# Crystals that contain boron: calculated density of states near the Fermi level, net spin moment per atom and degree of spin polarisation near the Fermi level

For 11 crystals that contain boron, the density of states near the Fermi level, net spin moment per atom and degree of spin polarisation near the Fermi level given below were computed with FLEUR at the LDA level. The crystal structures entering these calculations had been optimized with PBEsol. The mean atomic mass requires no calculation and is obtained from the chemical formula.

```
crystal,structure,mean atomic mass (u),DOS within 0.2 eV of the Fermi level (states/eV per atom),net moment per atom (μB),degree of spin polarisation (%)
GdRh3B,Pm-3m,95.36,0.7,1.404,0
MnFeMo4B4,P4/m,53.78,0.6,0.336,6
Mn2AlB2,Cmmm,31.70,0.6,0.089,10
CrB2,P6/mmm,24.54,0.9,0.095,33
FeNiB,Ima2,41.78,0.8,0.597,34
MnCoB2,Pmn2_1,33.87,0.6,0.441,35
FePtB,Ima2,87.25,0.8,0.710,45
FeCoB2,Pmn2_1,34.10,0.7,0.245,64
FeB,Pnma,33.33,0.8,0.530,77
TbNi2B2C,I4/mmm,51.66,1.8,0.964,79
NdIr3B2,P6/mmm,123.75,1.9,0.550,92
```

Among the crystals considered, GdRh3B has the largest net spin moment per atom (1.404 μB), while Mn2AlB2 has the smallest (0.089 μB). In general, the net spin moment per atom is larger where the mean atomic mass is higher, although the relation is not strict.

This tendency is not without exceptions. Although NdIr3B2 has the higher mean atomic mass (123.75 u against 51.66 u for TbNi2B2C), its net spin moment per atom of 0.550 μB is smaller than that of TbNi2B2C, 0.964 μB. Crystals that contain manganese, 3 in number, show a mean net spin moment per atom of 0.289 μB, whereas the others show a mean of 0.637 μB.